**Lattice parameter c, formation energy and band gap for crystals of space group Cm that contain fluorine: calculated values**

The following table holds calculated values of the lattice parameter c, formation energy and band gap for 7 crystals of space group Cm that contain fluorine. The calculations were done with PBE+D3(BJ) in the unnamed code.

| crystal | c (Å) | formation energy (eV/atom) | band gap (eV) |
|---|---|---|---|
| As3PH16F4 | 10.330 | -0.43 | 4.961 |
| AsPH8F2 | 10.318 | -0.46 | 5.024 |
| AsP3H16F4 | 10.130 | -0.48 | 5.109 |
| Ta2PtP3F3 | 9.362 | -1.17 | 0.482 |
| Ta2PdP3F3 | 9.328 | -1.13 | 0.318 |
| Ta2CuP3F3 | 8.741 | -1.03 | 0.000 |
| Ta2NiP3F3 | 8.717 | -1.11 | 0.180 |

Where the lattice parameter c is larger, the formation energy is mostly higher too. An exception is seen with Ta2PtP3F3 and Ta2CuP3F3: Ta2PtP3F3 has the larger lattice parameter c (9.362 Å against 8.741 Å), yet its formation energy (-1.17 eV/atom) is lower than that of Ta2CuP3F3 (-1.03 eV/atom). When one element is exchanged for heavier members of the same group, as in Ta2NiP3F3 -1.11 eV/atom, Ta2PdP3F3 -1.13 eV/atom, Ta2PtP3F3 -1.17 eV/atom, the formation energy falls at each step. Measured band gaps are usually larger than those calculated with PBE+D3(BJ). It cannot be concluded from these calculations that all of the crystals can be made. Some of them have so far existed only on paper.